Copper-doped crystals: density of states near the Fermi level, substitution energy and change in volume per atom

For 15 copper-doped crystals, density of states near the Fermi level, substitution energy and change in volume per atom were calculated with r2SCAN+rVV10 in the unnamed code and are tabulated below.

```
crystal      crystal structure                                                                defect  DOS within 0.4 eV of the Fermi level (states/eV per atom)  substitution energy (eV)  change in volume (%)
SiTe2                CdI2 type                                            Cu-doped, cell of 27 atoms                                                        0.4                      0.13                -1.275
ZrAg5                   P4/mmm                                            Cu-doped, cell of 24 atoms                                                        0.5                      0.24                -1.139
TiAg                    P4/nmm                                            Cu-doped, cell of 32 atoms                                                        0.5                      0.22                -0.947
Cr3Rh                    Pm-3n                                            Cu-doped, cell of 32 atoms                                                        1.3                      0.52                -0.791
Ti3NbSi2Ge2                 Pm                                            Cu-doped, cell of 32 atoms                                                        0.5                      0.74                -0.780
Pd2Si                    P-62m                                            Cu-doped, cell of 27 atoms                                                        0.2                      0.89                -0.728
Ge2SnSb2Te6                R3m                                            Cu-doped, cell of 33 atoms                                                        0.2                      0.08                -0.640
SnO                     P4/nmm                                            Cu-doped, cell of 32 atoms                                                        0.1                      1.79                -0.260
Al4RhRu3                 Im-3m                                            Cu-doped, cell of 32 atoms                                                        0.6                      1.28                -0.176
Al3Ni2                   P-3m1                                            Cu-doped, cell of 45 atoms                                                        0.2                      0.78                 0.368
SrNi2Ge               P6_3/mmc                                            Cu-doped, cell of 32 atoms                                                        0.6                      0.21                 0.404
ZrNi2Si2                I4/mmm                                            Cu-doped, cell of 25 atoms                                                        0.5                      0.71                 0.446
AlNi                      R-3m  Cu-doped, +1.6% biaxial strain in the (0001) plane, cell of 32 atoms                                                        0.4                      0.51                 0.501
Co5NiS8                  F-43m                                            Cu-doped, cell of 56 atoms                                                        0.6                      0.16                 0.521
TiCo2              cubic Laves                                            Cu-doped, cell of 24 atoms                                                        1.3                      0.36                 0.673
```

Across the table, the density of states near the Fermi level gives little indication of the substitution energy. Cu-doped SnO has the highest substitution energy (1.79 eV), Cu-doped Ge2SnSb2Te6 the lowest (0.08 eV). Only neutral defects are considered, with atoms exchanged with the pure elements.